### Computed Fermi velocity and lattice parameter a in crystals of space group F-43m that contain cobalt

For 11 crystals of space group F-43m that contain cobalt, we collect here the Fermi velocity and lattice parameter a as obtained from PBEsol calculations carried out in GPAW 26.7.0.

```
crystal   mean Fermi velocity (×10⁵ m/s)  a (Å)
MnCoNi2                            1.397  5.594
VAlFeCo                            1.683  5.678
CrCdFeCo                           1.250  6.019
NbMnInCo                           1.592  6.084
MgMn2Co                            1.428  5.927
MnFeCoSn                           1.631  5.888
Mn2CoSi                            1.400  5.567
MnGaFeCo                           1.134  5.647
CoNi2Pd                            2.151  5.732
CoNi2Mo                            1.877  5.692
TiInFeCo                           2.136  5.975
```

The Fermi velocity ranges from 1.134 ×10⁵ m/s for MnGaFeCo to 2.151 ×10⁵ m/s for CoNi2Pd. Within this table, the lattice parameter a and the Fermi velocity show no clear relation to each other. For the 6 entries that contain manganese, the mean Fermi velocity comes to 1.430 ×10⁵ m/s. The other entries average 1.819 ×10⁵ m/s.